### Transverse speed of sound and bulk modulus of crystals that contain sulfur from calculation

The table below lists the transverse speed of sound and bulk modulus of 13 crystals that contain sulfur, all of which were calculated with PET-MAD-S 1.6 in UPET 0.3.1.

| crystal | structure | transverse speed of sound (km/s) | bulk modulus (GPa) |
|---|---|---|---|
| Ga4Te2Se3S | Cm | 2.03 | 27 |
| PtPb3S8 | R-3m | 1.91 | 38 |
| Ag3SCl | R3 | 1.16 | 41 |
| Hg4Te2SeS | P3m1 | 1.23 | 42 |
| AgSbS | Pnma | 1.28 | 43 |
| PtSn3S8 | R-3m | 2.45 | 47 |
| Mg3Zn6Cd3Se11S | P31m | 2.10 | 53 |
| Mg4Ga2Ag2Se3S5 | P1 | 2.21 | 56 |
| Zn4TeSeS2 | P3m1 | 2.47 | 63 |
| InCuSeS | Pm | 2.09 | 64 |
| Zn2AlAgS4 | I-42m | 2.53 | 70 |
| MgIn4HgS8 | F-43m | 2.25 | 71 |
| Ga2CS | R-3m | 3.78 | 148 |

The bulk modulus spans a range from 27 GPa for Ga4Te2Se3S up to 148 GPa for Ga2CS. Crystals with a higher transverse speed of sound tend to have a higher bulk modulus as well, although the trend is not strict. One pair that departs from this trend is PtSn3S8 and InCuSeS. Although the transverse speed of sound of PtSn3S8 is higher (2.45 km/s compared with 2.09 km/s), its bulk modulus of 47 GPa is lower than the 64 GPa found for InCuSeS. Another exception is found when Ga4Te2Se3S is compared with Hg4Te2SeS. With 2.03 km/s against 1.23 km/s, Ga4Te2Se3S has the higher transverse speed of sound of the two, yet its bulk modulus is lower, namely 27 GPa as opposed to 42 GPa for Hg4Te2SeS.